For 13 crystals that contain copper, the maximum zone-centre phonon frequencies without LO shift were calculated with PET-OMat-S using UPET, and the results are gathered in the following table. The column of mean atomic masses stands apart from the rest, as these values follow from the formula rather than from the calculations.

```
crystal,structure,mean atomic mass (u),"max. phonon at Γ, no LO shift (cm⁻¹)"
Cu2SnBi,Pmmn,113.70,202.7
Al2Ni3Cu3,R-3m,52.59,314.3
Al5Cu,Pmmn,33.08,347.8
TaCu,P4/mmm,122.25,203.1
Cu2SO,R-3m,43.79,311.8
GdAlCu,P6_3/mmc,82.59,275.3
NiCuPdSn,Pmm2,86.84,216.8
Cu6TeSCl2,C2,61.18,318.6
NaLi2CuS2,P-6m2,27.42,405.0
CuHgTeS,R3m,105.95,309.1
TiCu,P4/nmm,55.71,310.1
BeCuP,P4/nmm,34.51,531.8
AlCuIr2,P3m1,118.74,341.6
```

In most cases, a crystal whose maximum zone-centre phonon frequency without LO shift is higher than that of another has the lower mean atomic mass of the two, though some pairs depart from this pattern. An exception can be seen in AlCuIr2 compared with GdAlCu, since AlCuIr2 has a higher maximum zone-centre phonon frequency without LO shift (341.6 cm⁻¹ as opposed to 275.3 cm⁻¹) but a higher mean atomic mass (118.74 u as opposed to 82.59 u). A close match in maximum zone-centre phonon frequency without LO shift does not guarantee a similar mean atomic mass: Al2Ni3Cu3 and CuHgTeS, with 314.3 cm⁻¹ and 309.1 cm⁻¹, have a mean atomic mass of 52.59 u and 105.95 u respectively. The highest maximum zone-centre phonon frequency without LO shift in the table is found for BeCuP, namely 531.8 cm⁻¹, and the lowest for Cu2SnBi, namely 202.7 cm⁻¹.